### Computed maximum zone-centre phonon frequency without LO shift, elastic constant C44 and bulk modulus across crystals with the Heusler structure that contain tungsten

Calculations with r2SCAN in the unnamed code give the maximum zone-centre phonon frequency without LO shift, elastic constant C44 and bulk modulus shown here. The set holds 8 crystals with the Heusler structure that contain tungsten.

```
crystal  max. phonon at Γ, no LO shift (cm⁻¹)  C44 (GPa)  bulk modulus (GPa)
Ti2TaW                                  221.3         42               175.3
PtWGe2                                  187.8         49               199.1
TaNb2W                                  218.0         45               214.2
RuWGe2                                  205.8         18               220.6
IrWGe2                                  205.9         37               228.6
AlNi2W                                  312.9        118               230.7
TaWMo2                                  237.6        100               269.6
AlRu2W                                  314.8        128               275.2
```

Maximum zone-centre phonon frequency without LO shift and elastic constant C44 tend to move together. Where the maximum zone-centre phonon frequency without LO shift is higher, the elastic constant C44 is mostly higher. Not every crystal fits. Ti2TaW has a higher maximum zone-centre phonon frequency without LO shift than PtWGe2 (221.3 cm⁻¹ against 187.8 cm⁻¹), but a lower elastic constant C44 (42 GPa against 49 GPa). A mean maximum zone-centre phonon frequency without LO shift of 199.8 cm⁻¹ holds for the 3 crystals that contain germanium. The remaining crystals average 260.9 cm⁻¹.